## Crystals of space group P-4m2 compared by density and mean nearest-neighbour distance

For 9 crystals of space group P-4m2, the table gives density and mean nearest-neighbour distance. Everything in it was computed with PBEsol in VASP 6.6.1. The values for mean atomic mass follow from the formula alone and weren't calculated.

\begin{tabular}{lrrr}
\hline
crystal & density (g/cm³) & mean atomic mass (u) & mean nearest-neighbour distance (Å) \\
\hline
ZrHfS4 & 5.55 & 66 & 2.5236 \\
MoSnS4 & 5.08 & 57 & 2.5290 \\
Si6GeSn4C & 4.47 & 61 & 2.4069 \\
NbGa2W5 & 15.54 & 144 & 2.5562 \\
LiZr2Sb3 & 6.92 & 92 & 2.8784 \\
Ba2Sr2Zr2SnPbO12 & 6.62 & 58 & 2.2324 \\
Mn3In2Co3 & 8.74 & 71 & 2.6536 \\
NbVFe2Sb2 & 8.44 & 83 & 2.5112 \\
AlB3P4 & 2.82 & 23 & 2.0296 \\
\hline
\end{tabular}

Going up in mean atomic mass, the density mostly goes up as well: a higher mean atomic mass tends to come with a higher density. A case that breaks the pattern is LiZr2Sb3. Its mean atomic mass is higher than that of Mn3In2Co3 (92 u vs. 71 u), and still its density is lower, 6.92 g/cm³ against 8.74 g/cm³ for Mn3In2Co3. LiZr2Sb3 has the heavier atoms but is still the less dense of the two, because they take up more room: 22.18 Å³ per atom against 13.57 Å³ for Mn3In2Co3. Density is mean atomic mass over volume per atom, so that accounts for it fully.